We calculated the work function and density of states near the Fermi level of 7 films with (110) faces that contain ruthenium with PBEsol. The runs were done in CP2K 2026.2. The table shows the results. The crystal structures were relaxed beforehand with a different method, PBE.

```
crystal         crystal structure                     film  work function (eV)  DOS within 0.2 eV of the Fermi level (states/eV per atom)
Ti2Al3Ru5(110)                  –  11 Å, Ti at the surface               4.927                                                      0.702
Al3Ru5Si2(110)                  –  11 Å, Si at the surface               5.075                                                      0.754
Al3Ru5Ge2(110)                  –  11 Å, Ge at the surface               4.843                                                      0.817
AlRu(110)               CsCl type                    8.5 Å               4.967                                                      0.891
TaNbRu2(110)               P4/mmm                    8.7 Å               4.910                                                      0.952
ScHfRu2(110)               P4/mmm                    4.6 Å               4.318                                                      1.063
IrRu(110)                  P4/mmm                    3.8 Å               5.539                                                      1.851
```

No clear tendency connects the work function with the density of states near the Fermi level in these crystals.